Calculated density and volume per atom for crystals of space group R3m

SevenNet-l3i5 calculations in SevenNet 0.13.0 supply the density and volume per atom for the 17 crystals of space group R3m of this table. Unlike the other columns, the mean atomic mass follows directly from the formula.

<table>
<tr><th>crystal</th><th>density (g/cm³)</th><th>volume per atom (Å³)</th><th>mean atomic mass (u)</th></tr>
<tr><td>CdHgO2</td><td>8.0</td><td>17.9</td><td>86</td></tr>
<tr><td>HfTiSiC</td><td>7.7</td><td>14.3</td><td>67</td></tr>
<tr><td>Li2Ta3MnO8</td><td>7.4</td><td>11.9</td><td>53</td></tr>
<tr><td>AlGaBi2</td><td>6.3</td><td>33.7</td><td>129</td></tr>
<tr><td>SbAs</td><td>6.1</td><td>27.0</td><td>98</td></tr>
<tr><td>LiMoN2</td><td>5.5</td><td>9.9</td><td>33</td></tr>
<tr><td>Cd2TeSe</td><td>5.4</td><td>33.1</td><td>108</td></tr>
<tr><td>Mg2Sn2As3</td><td>5.1</td><td>23.9</td><td>73</td></tr>
<tr><td>Ga5As4P</td><td>4.9</td><td>23.1</td><td>68</td></tr>
<tr><td>ZnSiSbAs</td><td>4.8</td><td>25.2</td><td>73</td></tr>
<tr><td>B4SbAsP2</td><td>4.6</td><td>13.7</td><td>38</td></tr>
<tr><td>AlInAs2</td><td>4.6</td><td>26.6</td><td>73</td></tr>
<tr><td>RbIO3</td><td>4.4</td><td>19.9</td><td>52</td></tr>
<tr><td>BeSiAs2</td><td>4.0</td><td>19.5</td><td>47</td></tr>
<tr><td>LiNbO3</td><td>3.8</td><td>13.0</td><td>30</td></tr>
<tr><td>Si8GeC</td><td>2.7</td><td>18.7</td><td>31</td></tr>
<tr><td>Al3BP4</td><td>2.4</td><td>18.5</td><td>27</td></tr>
</table>

The volume per atom ranges from 9.9 Å³ for LiMoN2 to 33.7 Å³ for AlGaBi2. Where the volume per atom is larger, the mean atomic mass is usually higher as well.

One exception is Si8GeC. It has a larger volume per atom than Li2Ta3MnO8, 18.7 Å³ against 11.9 Å³, but a lower mean atomic mass, 31 u against 53 u. Ga5As4P and CdHgO2 form a further exception: Ga5As4P has the larger volume per atom (23.1 Å³ against 17.9 Å³), yet its mean atomic mass is lower than that of CdHgO2 (68 u against 86 u). The 3 crystals that contain lithium have a mean volume per atom of 11.6 Å³. The others average 22.5 Å³.